Crystals that contain titanium: formation energy, mean nearest-neighbour distance and density

The table lists the formation energy, mean nearest-neighbour distance and density of 14 crystals that contain titanium, calculated with r2SCAN in VASP.

```
crystal	structure	formation energy (eV/atom)	mean nearest-neighbour distance (Å)	density (g/cm³)
TiNbVN3	Imm2	-1.4395	2.090	6.7
TiTaSi4	C2/m	-0.3990	2.492	6.5
HfTiTa4Nb2C8	P-1	-0.8436	2.220	11.4
Ti3NbO8	Pmm2	-3.1395	1.873	2.9
LuScTi2O7	C2/m	-3.6144	1.888	4.7
ZrHfTi2Si8	Amm2	-0.5679	2.524	5.3
TiO2	fluorite	-3.0952	2.079	4.8
Ti4CN3	R-3m	-1.7629	2.123	5.3
KScTi2O6	Pmm2	-3.2660	1.953	3.7
Ti2NbW3N6	P3m1	-0.9129	2.165	11.3
ZrHf2TiO8	C2/m	-3.7051	2.015	7.2
TiNbSi2Ge2	F222	-0.4267	2.579	6.3
TiMoGe2	P-6m2	-0.2160	2.631	7.5
BaTiS3	cubic perovskite	-1.9035	2.610	4.2
```

In most cases, a crystal with a higher formation energy also shows a larger mean nearest-neighbour distance. HfTiTa4Nb2C8 runs against this tendency: its formation energy is higher than that of BaTiS3 (-0.8436 eV/atom against -1.9035 eV/atom), yet its mean nearest-neighbour distance is smaller (2.220 Å against 2.610 Å). If we average over the 5 crystals that contain oxygen, we obtain a formation energy of -3.3640 eV/atom. The remaining crystals give -0.9413 eV/atom. The lowest formation energy belongs to ZrHf2TiO8 (-3.7051 eV/atom), the highest formation energy to TiMoGe2 (-0.2160 eV/atom).